## Computed mean nearest-neighbour distance, effective hole mass and minimum direct gap of crystals that contain tellurium

The following 6 crystals that contain tellurium were calculated with PBEsol in VASP. The table gives their mean nearest-neighbour distance, effective hole mass and minimum direct gap. The column for mean atomic mass is derived from the formula of each crystal and involves no calculation.

```
crystal       structure  mean atomic mass (u)  mean nearest-neighbour distance (Å)  hole mass (mₑ)  minimum direct gap (eV)
ZnTe             P6_422                    96                                 2.66             0.1                      0.5
Cd7HgTe8             Cm                   126                                 2.81             0.1                      0.5
ZnCd6Te6S            Cm                   110                                 2.68             0.1                      0.6
Zn4Cd4Te7Se        P3m1                   105                                 2.63             0.2                      0.8
Ge2Pb4TeSe4S       Amm2                   121                                 2.80             0.2                      0.5
LiSbTeO             R3m                    68                                 2.56             0.2                      1.5
```

At 2.81 Å, the mean nearest-neighbour distance of Cd7HgTe8 is the largest in the set. The mean nearest-neighbour distance of LiSbTeO, 2.56 Å, is the smallest. There is a positive tendency: where the mean atomic mass is higher, the mean nearest-neighbour distance is usually larger. The tendency does not hold for Zn4Cd4Te7Se and ZnTe. Although Zn4Cd4Te7Se has a higher mean atomic mass (105 u against 96 u), its mean nearest-neighbour distance is smaller (2.63 Å against 2.66 Å).